The following table gathers 13 crystals of space group P6_3mc, together with their volume per atom and elastic constant C13 as calculated at the PBEsol level in the unnamed code.

| crystal | volume per atom (Å³) | C13 (GPa) |
|---|---|---|
| SiC | 10.3 | 58 |
| VSiC2 | 10.9 | 125 |
| AlGa2N3 | 11.1 | 96 |
| Zr2Mo2SiC3 | 12.6 | 169 |
| HfSiC2 | 13.0 | 125 |
| ZrSiC2 | 13.2 | 125 |
| ZrAlWC | 14.7 | 119 |
| ZrTaAlC | 15.4 | 104 |
| SnC | 15.9 | 56 |
| NaCdP | 25.1 | 6 |
| NaHgP | 25.3 | 6 |
| LaAuPb | 26.3 | 42 |
| KGeSb | 31.4 | 16 |

If we split the table into the 8 crystals that contain carbon and the remaining ones, the mean elastic constant C13 is 110 GPa for the first group and 33 GPa for the second. On the whole, the elastic constant C13 falls as the volume per atom rises: where the volume per atom is larger, the elastic constant C13 is usually lower. Contrary to this tendency, ZrSiC2 has a larger volume per atom than SiC (13.2 Å³ against 10.3 Å³), while its elastic constant C13 is higher (125 GPa against 58 GPa).